Crystals that contain arsenic, with calculated mean nearest-neighbour distance, density of states near the Fermi level, density and formation energy

Values of mean nearest-neighbour distance, density of states near the Fermi level, density and formation energy for 11 crystals that contain arsenic. They were calculated in Quantum ESPRESSO with PBE.

```
crystal     structure  mean nearest-neighbour distance (Å)  DOS within 0.2 eV of the Fermi level (states/eV per atom)  density (g/cm³)  formation energy (eV/atom)
ZnGeAsN          P3m1                               2.1413                                                       0.54              5.5                       0.322
InBAs2           P3m1                               2.2549                                                       0.17              5.4                       0.276
LiFeAs         P4/nmm                               2.4641                                                       0.60              5.2                      -0.422
Pb2AsPS6         C2/m                               2.4677                                                       0.44              5.5                      -0.055
RbWAs2F        P4/mmm                               2.5567                                                       0.58              6.6                      -0.442
AlBiAsP           R3m                               2.5685                                                       0.28              5.1                      -0.108
TiAs         P6_3/mmc                               2.5693                                                       0.47              5.8                      -0.925
BaNi2As2       I4/mmm                               2.5873                                                       0.77              6.6                      -0.645
YCuAs2         P4/nmm                               2.6905                                                       0.26              6.6                      -0.824
HgPbBiAs          R3m                               2.7763                                                       0.49              7.8                       0.184
Ca3Hg3As2P        P-6                               2.9685                                                       0.38              6.8                      -0.597
```

There is a tendency here. Crystals with a higher density usually have a larger mean nearest-neighbour distance. ZnGeAsN goes against this: its density is higher than that of AlBiAsP (5.5 g/cm³ against 5.1 g/cm³), yet its mean nearest-neighbour distance is smaller (2.1413 Å against 2.5685 Å). PBE usually gives volumes slightly larger than measured. Densities are then slightly too low.